Calculated maximum atomic spin moment, density of states near the Fermi level and Fermi velocity of crystals that contain cobalt

This table gives calculated values of the maximum atomic spin moment, density of states near the Fermi level and Fermi velocity for 14 crystals that contain cobalt. The calculations used PBEsol as implemented in SIESTA 5.4.2. Before these calculations, the structures were relaxed with a different method, PBE.

\begin{tabular}{lrrrr}
\hline
crystal & structure & max. spin moment of an atom (μB) & DOS within 0.2 eV of the Fermi level (states/eV per atom) & mean Fermi velocity (×10⁵ m/s) \\
\hline
CoNiO2 & R-3m & 2.37 & 0.68 & 1.308 \\
VFeCoSi & F-43m & 0.98 & 0.53 & 2.032 \\
CoNiCu2 & Cmmm & 1.64 & 1.28 & 2.315 \\
Co3Ru & C2/m & 1.37 & 1.68 & 2.407 \\
MnFe2Co & P3m1 & 1.24 & 1.31 & 2.671 \\
Co2RhRu & Cm & 1.42 & 1.30 & 2.717 \\
MnFeCo2 & Immm & 2.65 & 1.00 & 2.781 \\
Co3Pd & R-3m & 1.76 & 1.16 & 2.844 \\
CoNi2Pt & R3m & 1.80 & 1.31 & 2.877 \\
FeCo2 & CdI2 type & 2.56 & 1.01 & 3.054 \\
Co2Rh & CdI2 type & 1.77 & 1.28 & 3.094 \\
CoPd & WC type & 1.95 & 1.08 & 3.192 \\
BeCo & CsCl type & 0.41 & 0.95 & 3.472 \\
Co2Pd & CdI2 type & 1.79 & 0.89 & 3.651 \\
\hline
\end{tabular}

The maximum atomic spin moment does not follow the density of states near the Fermi level in any clear way for these crystals. The largest maximum atomic spin moment in the table belongs to MnFeCo2 (2.65 μB), the smallest to BeCo (0.41 μB).